**Crystals that contain oxygen: maximum atomic spin moment and formation energy**

Here, 17 crystals that contain oxygen are listed with their maximum atomic spin moment and formation energy. Each value was computed with PBE+U in VASP.

```json
[
  {"crystal": "LiV2InO7", "structure": "C2", "max. spin moment of an atom (μB)": 0.0, "formation energy (eV/atom)": -2.305},
  {"crystal": "KV2BiO6", "structure": "P4mm", "max. spin moment of an atom (μB)": 1.0, "formation energy (eV/atom)": -2.249},
  {"crystal": "La4TlNiO8", "structure": "Cmmm", "max. spin moment of an atom (μB)": 1.6, "formation energy (eV/atom)": -2.742},
  {"crystal": "Ba2Ni2CuO5", "structure": "Cmmm", "max. spin moment of an atom (μB)": 1.7, "formation energy (eV/atom)": -1.758},
  {"crystal": "Na2NiP2O7", "structure": "C2/c", "max. spin moment of an atom (μB)": 1.8, "formation energy (eV/atom)": -2.421},
  {"crystal": "NiPdPt2O6", "structure": "Cmmm", "max. spin moment of an atom (μB)": 1.8, "formation energy (eV/atom)": -1.033},
  {"crystal": "MgNiSiO4", "structure": "Pnma", "max. spin moment of an atom (μB)": 1.8, "formation energy (eV/atom)": -2.669},
  {"crystal": "Na2V2CrO8", "structure": "Pba2", "max. spin moment of an atom (μB)": 2.0, "formation energy (eV/atom)": -2.229},
  {"crystal": "Sr2CoSbO5", "structure": "Ima2", "max. spin moment of an atom (μB)": 2.6, "formation energy (eV/atom)": -2.309},
  {"crystal": "Ba2MnAs2O9", "structure": "P2_1/m", "max. spin moment of an atom (μB)": 3.1, "formation energy (eV/atom)": -2.363},
  {"crystal": "MnAgP2O7", "structure": "P2_1", "max. spin moment of an atom (μB)": 4.0, "formation energy (eV/atom)": -2.250},
  {"crystal": "Ba5Fe2SbO10", "structure": "I4/mmm", "max. spin moment of an atom (μB)": 4.1, "formation energy (eV/atom)": -2.427},
  {"crystal": "TlFeGeO4", "structure": "P2_13", "max. spin moment of an atom (μB)": 4.2, "formation energy (eV/atom)": -1.702},
  {"crystal": "FeAg4SbO6", "structure": "C2/c", "max. spin moment of an atom (μB)": 4.3, "formation energy (eV/atom)": -1.080},
  {"crystal": "MnCr2SbO6", "structure": "R3", "max. spin moment of an atom (μB)": 4.6, "formation energy (eV/atom)": -2.054},
  {"crystal": "CaEu2O3", "structure": "C2/c", "max. spin moment of an atom (μB)": 6.7, "formation energy (eV/atom)": -3.120},
  {"crystal": "GdTeO3F", "structure": "P-1", "max. spin moment of an atom (μB)": 6.8, "formation energy (eV/atom)": -2.878}
]
```

NiPdPt2O6 has a formation energy of −1.033 eV/atom. This is the highest formation energy in the table. CaEu2O3 has the lowest formation energy, at −3.120 eV/atom. I could not find a clear trend between the formation energy and the maximum atomic spin moment in this table.